# Computed bulk modulus, Grüneisen parameter, elastic constant C33 and basal-plane thermal expansion coefficient at 300 K for a set of crystals of space group I4/mmm

Calculations with PBEsol in VASP 6.6.1 gave the bulk modulus, Grüneisen parameter, elastic constant C33 and basal-plane thermal expansion coefficient at 300 K of the 12 crystals of space group I4/mmm shown below.

```
crystal	bulk modulus (GPa)	Grüneisen parameter at 300 K	C33 (GPa)	basal-plane thermal expansion coefficient at 300 K (×10⁻⁶/K)
Hf2Cd	99	1.40	132	12.3
InO	92	0.99	169	9.0
Sc2InN3	200	1.86	337	9.1
BaCu2Se2	65	2.36	104	28.4
Ca2Sb	38	1.45	97	19.7
ScCu2	115	1.71	185	14.6
SrCu2Se2	69	2.40	117	30.6
BePd2	194	2.03	291	11.2
TaAl3	139	1.56	291	8.4
YC2	124	1.53	504	13.1
ScAg2	104	1.89	183	12.8
HfPd2	181	2.17	282	9.2
```

The bulk modulus ranges from 38 GPa for Ca2Sb to 200 GPa for Sc2InN3. Crystals with a higher elastic constant C33 tend to have a higher bulk modulus as well. Compare YC2 and BePd2. The elastic constant C33 is higher for YC2 (504 GPa) than for BePd2 (291 GPa), while the bulk modulus is lower for YC2 (124 GPa) than for BePd2 (194 GPa). The 3 crystals that contain copper have a mean bulk modulus of 83 GPa, against 130 GPa for the others.